Using PBEsol in VASP, the defect formation energy, maximum shift of a host atom, outward shift of the neighbours and density of states near the Fermi level were calculated for 9 point defects in crystals that contain germanium, and these values make up the table below.

| crystal | crystal structure | defect | defect formation energy (eV) | max. shift of a host atom (Å) | mean outward shift of neighbours (Å) | DOS within 0.4 eV of the Fermi level (states/eV per atom) |
|---|---|---|---|---|---|---|
| GeSb2Te4 | R-3m | Te-on-Sb antisite, cell of 28 atoms | 0.0 | 0.11 | 0.05 | 0.47 |
| Si4GeC3 | Amm2 | Si vacancy (next to 2 C), cell of 31 atoms | 0.0 | 0.53 | 0.12 | 0.15 |
| Si3Ge2Sn3C4 | Cm | Ge-on-Sn antisite (next to 4 C), cell of 36 atoms | 0.6 | 0.34 | 0.06 | 0.19 |
| ZnCu6Ge | P-6m2 | Cu vacancy (site 2 of 2), cell of 23 atoms | 0.7 | 0.10 | -0.03 | 0.32 |
| SrAg2Ge2 | I4/mmm | Ag vacancy, cell of 24 atoms | 1.0 | 0.09 | -0.08 | 0.36 |
| NaLiAu2Ge2 | Imm2 | Na vacancy, cell of 23 atoms | 1.7 | 0.10 | -0.04 | 0.32 |
| BeGeAs2 | P3m1 | Be vacancy, cell of 35 atoms | 1.8 | 0.26 | -0.08 | 0.14 |
| Fe3Ge | Cu3Au type | Ge vacancy, cell of 31 atoms | 2.1 | 0.05 | -0.05 | 0.78 |
| WSiGe | I4mm | Ge-on-W antisite, cell of 27 atoms | 4.0 | 0.07 | 0.06 | 0.25 |

- There is a tendency in the table for a larger maximum shift of a host atom to go together with a lower defect formation energy, even if not every crystal fits it.
- An example that breaks the trend is the Be vacancy in BeGeAs2, whose maximum shift of a host atom of 0.26 Å is larger than the 0.10 Å of the Cu vacancy in ZnCu6Ge, but whose defect formation energy of 1.8 eV is higher than the 0.7 eV of the Cu vacancy in ZnCu6Ge.
- If the table is split into the 3 crystals that contain silicon and the others, the mean maximum shift of a host atom is 0.31 Å for the first group and 0.12 Å for the second.